**Formation energy and lattice parameter a of crystals of space group P6mm**

Using VASP 6.6.1 with PBE, formation energy and lattice parameter a were calculated for 11 crystals of space group P6mm. The table gives the results. No calculation lies behind the mean atomic mass. It is fixed by the composition in the formula.

\begin{tabular}{lrrr}
\hline
crystal & formation energy (eV/atom) & mean atomic mass (u) & a (Å) \\
\hline
PrGaCo6Si5 & -0.425 & 54.20 & 5.033 \\
NdMn6Si5Ge & -0.384 & 52.84 & 5.070 \\
YGaFe6Ge5 & -0.280 & 65.91 & 5.092 \\
LuMn6GaGe5 & -0.282 & 72.11 & 5.156 \\
TmMn6GaGe5 & -0.283 & 71.65 & 5.162 \\
Tm2Mn12GaGe11 & -0.298 & 71.76 & 5.165 \\
Ho2Mn12GaGe11 & -0.297 & 71.45 & 5.173 \\
Y2Mn12GaGe11 & -0.296 & 65.60 & 5.180 \\
ScMn3Fe3Sn6 & -0.109 & 83.81 & 5.401 \\
ErMn3Fe3Sn6 & -0.104 & 93.22 & 5.437 \\
KW3O9 & -2.209 & 56.51 & 7.464 \\
\hline
\end{tabular}

Between KW3O9 (−2.209 eV/atom) and ErMn3Fe3Sn6 (−0.104 eV/atom) lies the whole spread of formation energy in this table. Broadly, where the formation energy is higher, the mean atomic mass is higher too. Compare YGaFe6Ge5 with Tm2Mn12GaGe11. The formation energy of YGaFe6Ge5 is −0.280 eV/atom, that of Tm2Mn12GaGe11 −0.298 eV/atom, and yet the mean atomic mass of YGaFe6Ge5 (65.91 u) is lower than that of Tm2Mn12GaGe11 (71.76 u). Splitting the table, the 8 crystals that contain manganese give a mean formation energy of −0.257 eV/atom, and the remaining ones −0.971 eV/atom.